Computed mean nearest-neighbour distance and surface energy for films that contain sodium

For 10 films that contain sodium, the table lists the mean nearest-neighbour distance and surface energy as computed with PET-MAD-S 1.6+D3(BJ). I ran all calculations in UPET.

```
crystal,crystal structure,film,mean nearest-neighbour distance (Å),surface energy (J/m²)
Na2PdC2(11-20),P-3m1,8.9 Å,1.891,0.6
NaLi2Sc3N3Cl3(010),Cm,5.0 Å,2.087,1.3
NaSnN(11-20),P6_3mc,10.0 Å,2.178,1.0
NaF(001),rock salt,9.3 Å,2.281,0.5
NaS(11-20),P6_3/mmc,11.1 Å,2.462,0.6
Na3Li3I2Cl4(110),P2/m,10.4 Å,2.466,0.4
Na4ZnCdS4(001),I222,21.8 Å,2.540,0.5
NaBiS2(010),Fdd2,11.6 Å,2.658,0.5
NaBr(110),rock salt,12.5 Å,2.889,0.4
Na6BiSb(11-20),P-6m2,5.4 Å,3.053,0.4
```

The mean nearest-neighbour distance ranges from 1.891 Å for Na2PdC2(11-20) to 3.053 Å for Na6BiSb(11-20). As a rule, though not without exceptions, the crystals with a larger mean nearest-neighbour distance are those whose surface energy is lower. An exception: NaBiS2(010) has a larger mean nearest-neighbour distance than Na3Li3I2Cl4(110) (2.658 Å against 2.466 Å), yet its surface energy of 0.5 J/m² is higher than the 0.4 J/m² of Na3Li3I2Cl4(110).